The values below are longitudinal speed of sound, product of resistivity and mean free path and Drude plasma energy of 9 crystals of space group Amm2, computed with PBEsol as implemented in VASP.

| crystal | longitudinal speed of sound (km/s) | resistivity × mean free path (×10⁻¹⁶ Ω m²) | Drude plasma energy (eV) |
|---|---|---|---|
| La2ZnSi | 3.513 | 29.679 | 2.4 |
| ZrTi3N2 | 8.051 | 13.777 | 3.7 |
| La2InSi | 3.952 | 19.077 | 2.7 |
| TiTaAl4 | 6.414 | 13.629 | 4.5 |
| Nb3CN2 | 8.124 | 19.783 | 3.5 |
| V3CN2 | 9.365 | 16.948 | 3.3 |
| La2SiGe | 4.473 | 16.691 | 3.3 |
| TiNb2CN2 | 8.482 | 10.236 | 4.0 |
| La2AlSi | 4.109 | 17.004 | 3.1 |

Of all entries, V3CN2 has the highest longitudinal speed of sound, 9.365 km/s, and La2ZnSi the lowest, 3.513 km/s. In this table, Drude plasma energy and longitudinal speed of sound tend to rise together. Compare TiTaAl4 and V3CN2: the Drude plasma energy is 4.5 eV for TiTaAl4 and 3.3 eV for V3CN2, yet the longitudinal speed of sound of TiTaAl4, 6.414 km/s, is lower than that of V3CN2, 9.365 km/s. A mean longitudinal speed of sound of 4.012 km/s holds for the 4 crystals that contain lanthanum, and a mean of 8.087 km/s for all others.